Below, the densities of states near the Fermi level are listed for 6 crystals of space group P-4m2. These values were obtained from calculations with RPBE in GPAW. Structural relaxation had been carried out beforehand with PBEsol. The mean atomic mass is listed for reference. It follows from the formula and is not a result of the calculations.

| crystal | mean atomic mass (u) | DOS within 0.2 eV of the Fermi level (states/eV per atom) |
|---|---|---|
| Ti2ZnCuSi4 | 42.12 | 0.201 |
| GaSbAs2 | 85.33 | 0.452 |
| Pt2IN | 132.77 | 0.455 |
| Mn3In2Ru3C2 | 72.17 | 0.654 |
| HfNbO4 | 55.90 | 0.658 |
| Mn3Co3Sn2 | 72.38 | 1.050 |

The density of states near the Fermi level ranges from 0.201 states/eV per atom for Ti2ZnCuSi4 to 1.050 states/eV per atom for Mn3Co3Sn2. In this table, the mean atomic mass does not follow the density of states near the Fermi level in any clear way. A clear difference in mean atomic mass (85.33 u against 132.77 u) is found between GaSbAs2 and Pt2IN, even though their densities of states near the Fermi level (0.452 states/eV per atom and 0.455 states/eV per atom) are close.